# Effective hole mass, volume per atom and minimum direct gap in a set of crystals of space group P-1

Below are 10 crystals of space group P-1. Their effective hole mass, volume per atom and minimum direct gap come from rVV10 calculations carried out in the unnamed plane-wave code.

| crystal | hole mass (mₑ) | volume per atom (Å³) | minimum direct gap (eV) |
|---|---|---|---|
| LiCoH4O4 | 5.62 | 7.179 | 1.2 |
| H27C17S | 3.23 | 8.011 | 2.5 |
| H4C8N | 2.95 | 10.118 | 1.4 |
| H27SeC17 | 2.78 | 8.165 | 2.4 |
| TeH5C9ClO | 2.62 | 11.970 | 0.8 |
| H11C16N3 | 2.42 | 9.498 | 1.8 |
| TeH5C5N3 | 2.13 | 12.046 | 1.1 |
| H2C7O6 | 1.92 | 10.104 | 2.0 |
| H2C9S2N2Cl2 | 1.17 | 13.392 | 1.2 |
| H3C4S2NO | 0.75 | 12.165 | 1.1 |

The volume per atom ranges from 7.179 Å³ for LiCoH4O4 to 13.392 Å³ for H2C9S2N2Cl2. Comparing any two crystals, the one with the larger volume per atom usually has the smaller effective hole mass. H4C8N and H11C16N3 go against this tendency: H4C8N has the larger volume per atom (10.118 Å³ against 9.498 Å³), yet its effective hole mass, 2.95 mₑ, is larger than that of H11C16N3, 2.42 mₑ. A second case of this kind involves TeH5C9ClO and H2C7O6. Here TeH5C9ClO has the larger volume per atom (11.970 Å³ versus 10.104 Å³), and still the effective hole mass of TeH5C9ClO, 2.62 mₑ, is larger than that of H2C7O6, 1.92 mₑ. A mean volume per atom of 11.444 Å³ holds for the 5 crystals that contain nitrogen, against 9.086 Å³ for the rest.